### Calculated work function and density of states near the Fermi level of films with (10-10) faces that contain nitrogen

For this screening we calculated the work function and density of states near the Fermi level of 10 films with (10-10) faces that contain nitrogen using LDA as implemented in CP2K, and the results are collected in the table. The crystal structures were relaxed beforehand with PBEsol.

| crystal | crystal structure | film | work function (eV) | DOS within 0.2 eV of the Fermi level (states/eV per atom) |
|---|---|---|---|---|
| Zr3C2N(10-10) | P6_322 | 14.6 Å | 3.5 | 0.41 |
| Zr2AlN(10-10) | P6_3/mmc | 14.0 Å | 4.0 | 0.61 |
| YSc2N3(10-10) | P-3m1 | 5.6 Å | 4.0 | 0.43 |
| Ti3CN2(10-10) | P-3m1 | 7.8 Å | 4.1 | 0.40 |
| Ti2CN(10-10) | R-3m | 5.2 Å | 4.1 | 0.64 |
| Ti4Al2CN(10-10) | P-3m1 | 5.2 Å | 4.2 | 0.82 |
| ZrN(10-10) | – | 8 Å, N at the surface | 4.4 | 0.39 |
| Zr3CN2(10-10) | – | 8 Å, C at the surface | 5.0 | 0.34 |
| Zr3AsN2(10-10) | – | 8 Å, As at the surface | 5.1 | 0.47 |
| Zr3PN2(10-10) | – | 8 Å, P at the surface | 5.2 | 0.46 |

There is no clear link between the work function and the density of states near the Fermi level in these results.